### Calculated ionisation energy, band gap and electron affinity for films with (110) faces

Calculations with r2SCAN in GPAW gave the ionisation energy, band gap and electron affinity listed here. The table holds 7 films with (110) faces. The crystal structures were relaxed beforehand with PBEsol.

| crystal | crystal structure | film | ionisation energy (eV) | band gap (eV) | electron affinity (eV) |
|---|---|---|---|---|---|
| TiSnSe4(110) | Imma | 7.8 Å | 5.946 | 0.4 | 5.50 |
| TiC(110) | zinc blende | 10.0 Å | 3.723 | 0.5 | 3.27 |
| HfC(110) | zinc blende | 7.1 Å | 3.420 | 0.5 | 2.88 |
| HgS(110) | zinc blende | 10.4 Å | 5.728 | 0.8 | 4.90 |
| GaP(110) | zinc blende | 3.8 Å | 5.847 | 2.2 | 3.70 |
| RbH(110) | rock salt | 12.6 Å | 3.313 | 2.8 | 0.46 |
| NaI(110) | rock salt | 11.3 Å | 5.796 | 3.9 | 1.87 |

There is a tendency here. A higher ionisation energy mostly means a larger electron affinity. The tendency does not hold for NaI(110) and TiC(110). The ionisation energy is 5.796 eV for NaI(110) and 3.723 eV for TiC(110). The electron affinity is 1.87 eV for NaI(110) and 3.27 eV for TiC(110), so smaller for NaI(110). The electron affinity ranges from 0.46 eV for RbH(110) to 5.50 eV for TiSnSe4(110). The ionisation energy of HgS(110) is 5.728 eV. For NaI(110), it is 5.796 eV, nearly the same. But the electron affinity values are 4.90 eV and 1.87 eV.